For 8 crystals of space group Cmmm that contain germanium, the table reports band gap, shear modulus and longitudinal speed of sound as obtained from calculations with r2SCAN. These calculations were carried out in the unnamed plane-wave code.

| crystal | band gap (eV) | shear modulus (GPa) | longitudinal speed of sound (km/s) |
|---|---|---|---|
| Mn3Cd2Re3Ge4 | 0.00 | 64.76 | 4.79 |
| HfGeO4 | 2.26 | 123.20 | 7.11 |
| Hf2SiGeO8 | 2.24 | 132.60 | 7.46 |
| TiGeO4 | 1.71 | 133.50 | 9.01 |
| SiGeO4 | 4.06 | 183.19 | 9.93 |
| GeSnO4 | 1.83 | 117.95 | 7.64 |
| ZrGeO4 | 1.99 | 115.30 | 8.22 |
| MnCd2Re5Ge4 | 0.00 | 83.46 | 4.88 |

Moving one element down its group gives the series TiGeO4 1.71 eV, ZrGeO4 1.99 eV, HfGeO4 2.26 eV. The band gap goes up with each step. Crystals with a larger band gap tend to have a higher shear modulus. HfGeO4 runs against this tendency when compared with TiGeO4. Its band gap is larger, with 2.26 eV as opposed to 1.71 eV. Its shear modulus, however, is lower, with 123.20 GPa as opposed to 133.50 GPa.